Calculated values of the substitution energy, distance to the site's neighbours, gap between filled and empty levels and change in volume per atom for 14 nitrogen-doped crystals are collected in the table. The calculations used PBE in the unnamed code.

```
crystal      crystal structure                                                              defect  substitution energy (eV)  mean distance to neighbours (Å)  gap between filled and empty levels (eV)  change in volume (%)
MgO                     I4/mmm  N-doped, +0.8% biaxial strain in the (001) plane, cell of 54 atoms                       6.0                            2.152                                     0.000                   0.3
Mg3ZnO4                   R-3m                                           N-doped, cell of 72 atoms                       5.9                            2.155                                     0.341                   0.4
Mg2CdO3                  P-3m1                                           N-doped, cell of 24 atoms                       5.1                            2.261                                     0.000                   0.7
Mg4Zn3O7                  C2/m                                           N-doped, cell of 42 atoms                       5.1                            2.120                                     0.073                   0.2
ZrTi2Pb3O9                P4mm                                           N-doped, cell of 30 atoms                       4.9                            1.846                                     0.000                  -0.2
InGaZnO4                   R3m                                           N-doped, cell of 28 atoms                       4.9                            2.157                                     0.000                   0.4
Ba2ZnMoO6                Fm-3m                                           N-doped, cell of 40 atoms                       4.9                            1.926                                     0.000                   0.4
MgZn3O4                   R-3m                                           N-doped, cell of 32 atoms                       4.4                            2.129                                     0.000                   0.0
In2PO5                     P-1                                           N-doped, cell of 32 atoms                       4.3                            1.607                                     0.370                   0.0
MgZnCd2S2O2               Amm2                                           N-doped, cell of 32 atoms                       4.0                            1.979                                     0.000                  -2.9
LiCrO2                    C2/m                                           N-doped, cell of 32 atoms                       3.5                            2.051                                     0.154                  -0.1
CsFeS2                    Immm                                           N-doped, cell of 32 atoms                       1.9                            1.731                                     0.143                  -2.3
Ti3O                     P-31c                                           N-doped, cell of 48 atoms                       1.7                            2.087                                     0.000                   0.1
Al4SbAs2P                P-42m                                           N-doped, cell of 64 atoms                       0.6                            2.036                                     0.421                  -2.0
```

For the change in volume per atom, the extremes are N-doped Mg2CdO3 at 0.7 % and N-doped MgZnCd2S2O2 at -2.9 %. On the whole, the substitution energy is higher where the change in volume per atom is larger. The tendency does not hold for N-doped Ti3O and N-doped ZrTi2Pb3O9: N-doped Ti3O has the larger change in volume per atom, 0.1 % against -0.2 %, but a lower substitution energy, 1.7 eV against 4.9 eV. A second exception involves N-doped Mg2CdO3 and N-doped MgO. N-doped Mg2CdO3 has the larger change in volume per atom (0.7 % against 0.3 %), yet its substitution energy of 5.1 eV is lower than the 6.0 eV found for N-doped MgO. For the defect energies, atoms are taken from or given to the pure elements, and the defects carry no charge.